Calculation record: surface energy and mean nearest-neighbour distance of films that contain tellurium

For 7 films that contain tellurium, the surface energy and mean nearest-neighbour distance were calculated with PET-OMat-S, using UPET 0.3.1, and are listed below.

```
crystal          crystal structure    film  surface energy (J/m²)  mean nearest-neighbour distance (Å)
LaTe(001)                rock salt  13.0 Å                  0.343                                3.205
GeTe(001)                   P4/nmm  13.3 Å                  0.117                                2.812
Cd4HgTe5(100)                 Imm2   4.6 Å                  0.139                                2.788
Sc5GeTe4(100)                 I4/m  13.7 Å                  0.664                                2.765
ZnCd2Te2Se(010)               Imm2   8.8 Å                  0.213                                2.663
AlAgTeSe(010)                   Cc   4.4 Å                  0.194                                2.504
CdSiTeC(11-20)                P3m1   7.7 Å                  0.333                                2.089
```

Of all entries, LaTe(001) has the largest mean nearest-neighbour distance (3.205 Å) and CdSiTeC(11-20) the smallest mean nearest-neighbour distance (2.089 Å). Ordering the crystals by surface energy gives no recognisable order in the mean nearest-neighbour distance.